## Minimum direct gaps of crystals of space group Cmmm

This table covers 10 crystals of space group Cmmm. Listed are minimum direct gaps, calculated at the LAK level with VASP 6.6.1. Structural relaxation was done separately, with PBEsol, before these runs. The mean atomic mass is not a calculated result. It follows from the formula.

| crystal | mean atomic mass (u) | minimum direct gap (eV) |
|---|---|---|
| ZrSi3O8 | 25 | 3.7 |
| Ta2O5 | 63 | 3.5 |
| Hf3GeO8 | 61 | 3.3 |
| Ti2SnPb3O9 | 65 | 3.0 |
| Nb2O5 | 38 | 2.7 |
| HfGeO4 | 53 | 2.5 |
| ZrGeO4 | 38 | 2.2 |
| TiGeO4 | 31 | 1.9 |
| ScInN2 | 47 | 1.9 |
| BaCd2S3 | 76 | 1.0 |

The largest minimum direct gap in the table belongs to ZrSi3O8 at 3.7 eV, the smallest to BaCd2S3 at 1.0 eV. In this table, minimum direct gap and mean atomic mass show no clear relation.